The table lists mean nearest-neighbour distance and density of states near the Fermi level for 10 films that contain barium, calculated with r2SCAN in VASP.

<table>
<tr><th>crystal</th><th>crystal structure</th><th>film</th><th>mean nearest-neighbour distance (Å)</th><th>DOS within 0.2 eV of the Fermi level (states/eV per atom)</th></tr>
<tr><td>BaSr4(0001)</td><td>R-3m</td><td>17.2 Å</td><td>4.255</td><td>1.78</td></tr>
<tr><td>BaMg2(10-10)</td><td>P6_3/mmc</td><td>11.3 Å</td><td>3.314</td><td>0.91</td></tr>
<tr><td>BaN2(010)</td><td>C2/c</td><td>6.5 Å</td><td>1.698</td><td>0.56</td></tr>
<tr><td>Ba2IrO4(001)</td><td>I4/mmm</td><td>6.6 Å</td><td>2.247</td><td>0.52</td></tr>
<tr><td>BaPtSi3(100)</td><td>I4mm</td><td>4.4 Å</td><td>2.616</td><td>0.51</td></tr>
<tr><td>BaIr2B2(101)</td><td>I4/mmm</td><td>11.1 Å</td><td>2.246</td><td>0.43</td></tr>
<tr><td>Ba2N(11-20)</td><td>R-3m</td><td>9.8 Å</td><td>2.534</td><td>0.42</td></tr>
<tr><td>BaPtGe(001)</td><td>P2_13</td><td>13.5 Å</td><td>2.652</td><td>0.39</td></tr>
<tr><td>BaAgF6(11-20)</td><td>R-3m</td><td>7.5 Å</td><td>2.078</td><td>0.28</td></tr>
<tr><td>BaMgSi(100)</td><td>P4/nmm</td><td>11.5 Å</td><td>2.938</td><td>0.18</td></tr>
</table>

The mean nearest-neighbour distance and the density of states near the Fermi level show no clear relation in this table. Values of density of states near the Fermi level run from 0.18 states/eV per atom (BaMgSi(100)) up to 1.78 states/eV per atom (BaSr4(0001)).